# Crystals that contain silicon: density of states near the Fermi level, density and volume per atom

Below are the density of states near the Fermi level, density and volume per atom of 6 crystals that contain silicon. They were calculated, not measured. The method was SG4, and the program was VASP. The mean atomic mass is not a result of the calculations. It follows from the formula.

\begin{tabular}{lrrrr}
\hline
crystal & DOS within 0.2 eV of the Fermi level (states/eV per atom) & density (g/cm³) & mean atomic mass (u) & volume per atom (Å³) \\
\hline
ZrTi3Si3Ge (Pm) & 0.369 & 5.2 & 49 & 15.5 \\
ZrTa3Si3Ge (Pm) & 0.521 & 10.4 & 99 & 15.8 \\
ZrHf3Si3Ge (Pm) & 0.272 & 9.5 & 98 & 17.0 \\
CuSiP2 (I-42d) & 0.530 & 3.7 & 38 & 17.4 \\
SiGe (Iba2) & 0.193 & 4.4 & 50 & 19.0 \\
BaSi2 (CdI2 type) & 0.400 & 4.4 & 64 & 24.1 \\
\hline
\end{tabular}

Sorted by density, the table starts with CuSiP2 at 3.7 g/cm³. It ends with ZrTa3Si3Ge at 10.4 g/cm³. In most pairs of crystals, the one with the higher density also has the higher mean atomic mass. Compare ZrTi3Si3Ge with BaSi2. ZrTi3Si3Ge has the higher density of the two, 5.2 g/cm³ against 4.4 g/cm³. Its mean atomic mass is still lower, 49 u against 64 u. This pair is an exception. The heavier atoms of BaSi2 would raise its density. Their larger volume lowers it more. The volumes per atom are 24.1 Å³ for BaSi2 and 15.5 Å³ for ZrTi3Si3Ge. This accounts for BaSi2 being the less dense crystal.